The table below lists the ionisation energy, electron affinity, minimum direct gap and mean nearest-neighbour distance of 13 films with (110) faces, all calculated with PBEsol in VASP.

| crystal | crystal structure | film | ionisation energy (eV) | electron affinity (eV) | minimum direct gap (eV) | mean nearest-neighbour distance (Å) |
|---|---|---|---|---|---|---|
| InAs(110) | zinc blende | 12.9 Å | 4.86 | 4.3 | 0.6 | 2.62 |
| SiO2(110) | rutile | 11.9 Å | 8.00 | 4.1 | 3.9 | 1.73 |
| ZrO2(110) | I4_1/amd | 7.1 Å | 5.90 | 2.7 | 3.3 | 2.00 |
| AlAs(110) | zinc blende | 14.1 Å | 5.35 | 4.6 | 1.3 | 2.45 |
| CuSi2N3(110) | Cmc2_1 | 14.2 Å | 4.71 | 2.5 | 2.2 | 1.74 |
| BAs(110) | zinc blende | 16.9 Å | 5.08 | 4.9 | 1.4 | 2.05 |
| Cu4SO(110) | P-43m | 6.4 Å | 5.27 | 4.7 | 0.9 | 1.92 |
| ScAlN2(110) | P4/mmm | 6.4 Å | 3.63 | 2.4 | 1.3 | 2.06 |
| Ga5As3P2(110) | – | 10 Å, P at the surface | 5.12 | 4.4 | 1.1 | 2.40 |
| HgSe(110) | zinc blende | 13.0 Å | 5.24 | 5.0 | 0.2 | 2.60 |
| InN(110) | zinc blende | 7.1 Å | 5.36 | 4.7 | 0.7 | 2.10 |
| GaAlN2(110) | P4/mmm | 6.2 Å | 4.35 | 3.9 | 1.3 | 2.04 |
| ZrCoBi(110) | half-Heusler | 4.3 Å | 3.96 | 3.8 | 0.4 | 2.42 |

At the top end for mean nearest-neighbour distance is InAs(110) with 2.62 Å. At the bottom is SiO2(110) with 1.73 Å. Broadly, the crystals with a larger mean nearest-neighbour distance are the ones with a smaller minimum direct gap, though there are exceptions. One exception is AlAs(110) compared with Cu4SO(110): the mean nearest-neighbour distance of AlAs(110) is larger (2.45 Å against 1.92 Å), but its minimum direct gap is larger, at 1.3 eV against 0.9 eV.